## Computed mean nearest-neighbour distance, work function, density of states near the Fermi level and surface energy for films with (100) faces that contain nitrogen

We report here the mean nearest-neighbour distance, work function, density of states near the Fermi level and surface energy of 7 films with (100) faces that contain nitrogen, each calculated with LDA in VASP 6.6.1.

| crystal | crystal structure | film | mean nearest-neighbour distance (Å) | work function (eV) | DOS within 0.2 eV of the Fermi level (states/eV per atom) | surface energy (J/m²) |
|---|---|---|---|---|---|---|
| LaNiBN(100) | P4/nmm | 3.7 Å | 1.812 | 3.0 | 0.55 | 1.78 |
| Cu2IN(100) | I-4m2 | 7.1 Å | 1.985 | 5.4 | 0.50 | 0.47 |
| Al2GaAsN2(100) | I-4m2 | 5.1 Å | 1.959 | 4.2 | 0.15 | 1.27 |
| ZrHf3N4(100) | Imm2 | 6.2 Å | 2.111 | 4.1 | 0.62 | 3.05 |
| Ti3MoN2(100) | Imm2 | 8.2 Å | 1.998 | 3.9 | 0.76 | 2.30 |
| WMoN2(100) | Pnnm | 4.9 Å | 2.067 | 5.0 | 0.45 | 2.24 |
| Zr6CN5(100) | C2/m | 9.7 Å | 2.198 | 2.9 | 0.37 | 2.93 |

With few exceptions, the surface energy is higher where the mean nearest-neighbour distance is larger. For Cu2IN(100) and LaNiBN(100), the trend does not hold: the mean nearest-neighbour distance is 1.985 Å for Cu2IN(100) and 1.812 Å for LaNiBN(100), whereas the surface energy is 0.47 J/m² and 1.78 J/m², respectively, so the surface energy of Cu2IN(100) is lower. Cu2IN(100) and Ti3MoN2(100) have nearly the same mean nearest-neighbour distance (1.985 Å and 1.998 Å) but clearly different surface energies (0.47 J/m² and 2.30 J/m²).